Calculated band gap, lattice parameter a and elastic constant C11 for crystals of space group I-42d

The table lists band gap, lattice parameter a and elastic constant C11 for 7 crystals of space group I-42d, all calculated with BEEF-vdW in VASP.

```
crystal  band gap (eV)  a (Å)  C11 (GPa)
SiO2               5.7  4.961         89
LiGaS2             3.0  5.585         65
SnO2               2.2  5.811         32
AlAgTe2            1.1  6.489         53
AlCuTe2            1.1  6.143         67
InAgS2             0.5  6.007         58
TlAgS2             0.0  6.046         50
```

Where the lattice parameter a is larger, the band gap tends to be smaller. Compare AlAgTe2 with TlAgS2: AlAgTe2 has the larger lattice parameter a (6.489 Å against 6.046 Å) but the larger band gap (1.1 eV against 0.0 eV). The 3 crystals that contain silver have a mean band gap of 0.5 eV, the others one of 3.0 eV.